Using VASP 6.6.1 with PBEsol, we obtained the c-axis product of resistivity and mean free path and density of states near the Fermi level of 6 crystals of space group R-3m, listed below.

| crystal | c-axis product of resistivity and mean free path (×10⁻¹⁶ Ω m²) | DOS within 0.2 eV of the Fermi level (states/eV per atom) |
|---|---|---|
| NbAlC2 | 17.343 | 0.19 |
| Li3Zn2 | 15.228 | 0.34 |
| Ti2Al3 | 14.664 | 1.02 |
| Ti2AlN | 14.435 | 0.46 |
| HfNbB2 | 9.657 | 0.37 |
| Zr3Mo2 | 7.319 | 1.03 |

In this set, the density of states near the Fermi level spans 0.19 states/eV per atom (NbAlC2) to 1.03 states/eV per atom (Zr3Mo2). As a general tendency, the density of states near the Fermi level is lower in crystals whose c-axis product of resistivity and mean free path is larger. The trend does not hold for Ti2Al3 and HfNbB2. Although Ti2Al3 has the larger c-axis product of resistivity and mean free path (14.664 ×10⁻¹⁶ Ω m² versus 9.657 ×10⁻¹⁶ Ω m²), its density of states near the Fermi level of 1.02 states/eV per atom is higher than the 0.37 states/eV per atom of HfNbB2. Ti2Al3 and Ti2AlN are close in c-axis product of resistivity and mean free path (14.664 ×10⁻¹⁶ Ω m², 14.435 ×10⁻¹⁶ Ω m²) yet far apart in density of states near the Fermi level (1.02 states/eV per atom, 0.46 states/eV per atom).